# Table of density and lattice parameter c: crystals of space group P2_1

The table below lists the density and lattice parameter c of 7 crystals of space group P2_1. I calculated all values with PBE+D3(BJ) in VASP.

| crystal | density (g/cm³) | c (Å) |
|---|---|---|
| SbAsSeSI2 | 5.4 | 8.4605 |
| Li2H2SeO5 | 2.6 | 8.4140 |
| CuH4C5SN3 | 2.1 | 8.1644 |
| Li2H2SO5 | 2.1 | 8.1140 |
| SiGeO4 | 3.2 | 6.9178 |
| KNbCl6 | 2.5 | 6.7294 |
| Sb3AsO6 | 5.4 | 5.6119 |

For SbAsSeSI2 the lattice parameter c is 8.4605 Å, for Li2H2SeO5 it is 8.4140 Å, nearly the same value. The density, in contrast, is 5.4 g/cm³ for SbAsSeSI2 and 2.6 g/cm³ for Li2H2SeO5. I looked for a connection between the lattice parameter c and the density but see none that is clear. Split into two groups, the table gives a mean density of 2.3 g/cm³ for the 3 crystals that contain hydrogen and 4.1 g/cm³ for all others.